## Computed distance to the site's neighbours, substitution energy and change in volume per atom for a set of point defects in crystals that contain niobium

For 17 point defects in crystals that contain niobium, the distance to the site's neighbours, substitution energy and change in volume per atom were calculated with PBEsol using VASP, and the results are gathered in the following table.

```
crystal      crystal structure                                                               defect  mean distance to neighbours (Å)  substitution energy (eV)  change in volume (%)
Nb3Bi                    Pm-3n                                           Cd-doped, cell of 32 atoms                             2.95                      1.17                  -0.3
Nb3In                    Pm-3n                                           Zn-doped, cell of 32 atoms                             2.87                      0.18                  -1.0
NbZn3               Cu3Au type                                           Al-doped, cell of 32 atoms                             2.75                     -0.68                   0.2
NbRu3                   P4/mmm  Cu-doped, −1.6% biaxial strain in the (001) plane, cell of 32 atoms                             2.70                      0.10                  -0.3
Nb4Co4Sn3Pb              P-43m                                           Bi-doped, cell of 24 atoms                             2.58                      1.35                   0.8
NbP                     I4_1md                                           Hf-doped, cell of 36 atoms                             2.56                     -0.15                   0.7
NbCr2              cubic Laves                                            V-doped, cell of 24 atoms                             2.46                     -0.23                   0.6
Nb2Cd3P4                 P-43m                                           Ag-doped, cell of 36 atoms                             2.43                     -0.15                  -0.5
TaNbCN                    Amm2                                           Bi-doped, cell of 24 atoms                             2.33                      6.57                   4.1
TaNb2N3                     Cm                                            C-doped, cell of 36 atoms                             2.22                      1.91                   0.2
ZrNbO4                   P-4m2  Sc-doped, −2.4% biaxial strain in the (001) plane, cell of 24 atoms                             2.21                     -4.32                   1.0
TaNb2CN2                 P-6m2                                            W-doped, cell of 24 atoms                             2.21                      0.50                  -0.7
NbO                      Pm-3m                                           Ta-doped, cell of 24 atoms                             2.09                      0.12                   0.0
LiNbO2                P6_3/mmc                                           Mg-doped, cell of 32 atoms                             2.07                      1.62                   0.6
TiNbO4                    Pmma                                           Ru-doped, cell of 24 atoms                             2.03                      5.43                  -3.2
NbSiC2                    P3m1                                            W-doped, cell of 32 atoms                             2.01                      0.62                  -0.7
NbPO5                   P4/nmm                                           Si-doped, cell of 28 atoms                             1.62                      1.00                   0.8
```

Within this set, Bi-doped TaNbCN has the largest change in volume per atom, at 4.1 %, whereas Ru-doped TiNbO4 has the smallest change in volume per atom, at -3.2 %. In this table, the substitution energy and the change in volume per atom do not appear to be related in any clear way. Taken as a group, the 3 crystals that contain nitrogen show a mean change in volume per atom of 1.2 %, compared with -0.1 % for the others. The defect energies are those of neutral defects, with atoms exchanged with the pure elements.